# The density of states near the Fermi level and work function of films that contain nickel as calculated

Using CP2K 2026.2 with PBE, the density of states near the Fermi level and work function were calculated for 9 films that contain nickel, and the table below presents them side by side. It should be kept in mind that the geometries come from a prior relaxation with LDA.

\begin{tabular}{lrrrr}
\hline
crystal & crystal structure & film & DOS within 0.2 eV of the Fermi level (states/eV per atom) & work function (eV) \\
\hline
NbNiSi(110) & half-Heusler & 3.9 Å & 1.219 & 4.393 \\
Ni3Mo(100) & Pmmn & 6.2 Å & 0.962 & 4.933 \\
MnAl2Ni(110) & P4/mmm & 5.9 Å & 0.689 & 4.822 \\
NiSnSb2(11-20) & R3m & 8.3 Å & 0.507 & 4.465 \\
NiGe(010) & Pnma & 6.8 Å & 0.452 & 4.622 \\
NiPdGe2(010) & Pmc2\_1 & 11.9 Å & 0.448 & 4.267 \\
Ni2SiGe(001) & P2\_1 & 4.6 Å & 0.422 & 4.651 \\
Al6NiRu(11-20) & P-6m2 & 8.4 Å & 0.337 & 4.622 \\
NiSi2(111) & fluorite & 9.3 Å & 0.303 & 4.550 \\
\hline
\end{tabular}

The work function does not appear to follow the density of states near the Fermi level in any clear way for these crystals.